Elastic constant C44, elastic constant C12, transverse speed of sound and elastic constant C13 of crystals of space group I4/mmm

The numbers below are calculated, not measured. They give elastic constant C44, elastic constant C12, transverse speed of sound and elastic constant C13 for 18 crystals of space group I4/mmm, from SevenNet-l3i5 runs in SevenNet.

\begin{tabular}{lrrrr}
\hline
crystal & C44 (GPa) & C12 (GPa) & transverse speed of sound (km/s) & C13 (GPa) \\
\hline
K2Na2I2O & 5.3 & 5.4 & 1.57 & 12.77 \\
SnPb4Se5 & 12.7 & 47.5 & 1.69 & 16.64 \\
La2ScO2 & 14.0 & 34.5 & 2.05 & 19.29 \\
Li5Br4Cl & 18.5 & 14.1 & 2.23 & 19.54 \\
Cs2AuF4 & 6.1 & 17.2 & 1.21 & 21.06 \\
Na2CuO2 & 16.0 & 24.7 & 2.64 & 23.24 \\
LiTlAg2 & 18.4 & 46.0 & 1.13 & 48.71 \\
Cd4CF4 & 15.0 & 53.6 & 1.73 & 64.84 \\
Ag8Sn & 16.6 & 69.5 & 1.21 & 75.09 \\
TiTa2Cr2C5 & 99.4 & 235.2 & 3.97 & 92.61 \\
Ag3W & 61.1 & 141.7 & 1.75 & 122.16 \\
HfTa2C3 & 130.2 & 240.2 & 3.46 & 123.94 \\
Sc3In2N5 & 108.9 & 103.3 & 4.27 & 125.07 \\
Ni9Sn2Sb & 70.5 & 140.2 & 2.27 & 154.77 \\
CoCu2 & 88.5 & 85.1 & 2.43 & 161.89 \\
Co2Cu & 113.9 & 75.2 & 2.77 & 170.03 \\
CoNi3 & 144.9 & 196.5 & 3.38 & 193.52 \\
PtRhIr2 & 127.7 & 264.6 & 2.25 & 253.58 \\
\hline
\end{tabular}

The highest elastic constant C13 in the table belongs to PtRhIr2 (253.58 GPa). The lowest belongs to K2Na2I2O (12.77 GPa). Elastic constant C44 and elastic constant C13 tend to go together. Where the elastic constant C44 is higher, the elastic constant C13 is usually higher too. It doesn't hold for every pair. Li5Br4Cl has an elastic constant C44 of 18.5 GPa and Cd4CF4 one of 15.0 GPa. Still, the elastic constant C13 of Li5Br4Cl (19.54 GPa) is lower than that of Cd4CF4 (64.84 GPa).